**Densities of states near the Fermi level for crystals of space group Fm-3m**

For a first look at crystals of space group Fm-3m, the table shows the densities of states near the Fermi level of 12 of them, as calculated with LDA in FLEUR MaX-R8.1. The crystal structures themselves come from an earlier relaxation with PBEsol, a separate method. One column is different from the rest: the mean atomic mass follows from the formula and is not a calculated result.

| crystal | DOS within 0.2 eV of the Fermi level (states/eV per atom) | mean atomic mass (u) |
|---|---|---|
| AlCu3 | 0.267 | 54.41 |
| HfV2PbO6 | 0.568 | 58.36 |
| LiPt7 | 1.061 | 171.56 |
| V2SnPbO6 | 0.355 | 52.38 |
| Ba2NiWSe6 | 0.692 | 99.10 |
| Li3Ag | 0.379 | 32.17 |
| MnFePd6 | 0.877 | 93.66 |
| HfNbCl6 | 0.646 | 60.51 |
| MnFePt6 | 0.909 | 160.16 |
| Na3CeF6 | 0.455 | 32.31 |
| BaSrW2O6 | 0.312 | 68.86 |
| Pt7Sb | 1.093 | 185.92 |

Crystals with a higher mean atomic mass mostly have a higher density of states near the Fermi level as well. AlCu3 and Li3Ag go against this. With 54.41 u, AlCu3 has the higher mean atomic mass (for Li3Ag it is 32.17 u), but the density of states near the Fermi level of AlCu3, 0.267 states/eV per atom, is lower than that of Li3Ag, 0.379 states/eV per atom. BaSrW2O6 and Na3CeF6 are another exception: BaSrW2O6 has the higher mean atomic mass (68.86 u against 32.31 u), yet its density of states near the Fermi level is lower than that of Na3CeF6 (0.312 states/eV per atom against 0.455 states/eV per atom). Of all the crystals in the table, Pt7Sb has the highest density of states near the Fermi level, 1.093 states/eV per atom, and AlCu3 has the lowest, 0.267 states/eV per atom.